Summary of bulk modulus and transverse speed of sound for crystals that contain carbon

The following table gives bulk modulus and transverse speed of sound for 9 crystals that contain carbon. These are calculated values, obtained with UPET 0.3.1 at the PET-MAD-S 1.6 level. The mean atomic mass is derived from the formula, not from the calculations.

| crystal | bulk modulus (GPa) | mean atomic mass (u) | transverse speed of sound (km/s) |
|---|---|---|---|
| Tl2CS (R-3m) | 82.57 | 113.2 | 1.84 |
| TiNb2AlC2 (P6_3/mmc) | 186.38 | 47.4 | 4.75 |
| TaSi2C3 (P3m1) | 208.53 | 45.5 | 4.42 |
| Zr3Hf3CN5 (P2/m) | 211.97 | 74.3 | 3.71 |
| ZrHfCN (P-6m2) | 213.23 | 73.9 | 3.77 |
| TaC (rock salt) | 255.68 | 96.5 | 3.12 |
| ZrNbCN (P3m1) | 263.00 | 52.5 | 4.67 |
| Ti2VCN2 (C2/m) | 269.79 | 31.1 | 5.34 |
| Nb2MoCN2 (P3m1) | 271.11 | 53.6 | 4.81 |

- A higher mean atomic mass tends to go with a lower transverse speed of sound, although not in every case.
- Nb2MoCN2 and TaSi2C3 are an exception: the mean atomic mass of Nb2MoCN2 is higher (53.6 u against 45.5 u), but its transverse speed of sound of 4.81 km/s is higher than that of TaSi2C3 (4.42 km/s).
- For the 3 entries that contain niobium, the mean transverse speed of sound is 4.74 km/s. The remaining entries have a mean of 3.70 km/s.

The calculations do not indicate which of these crystals can be made. Some have so far been described only on paper.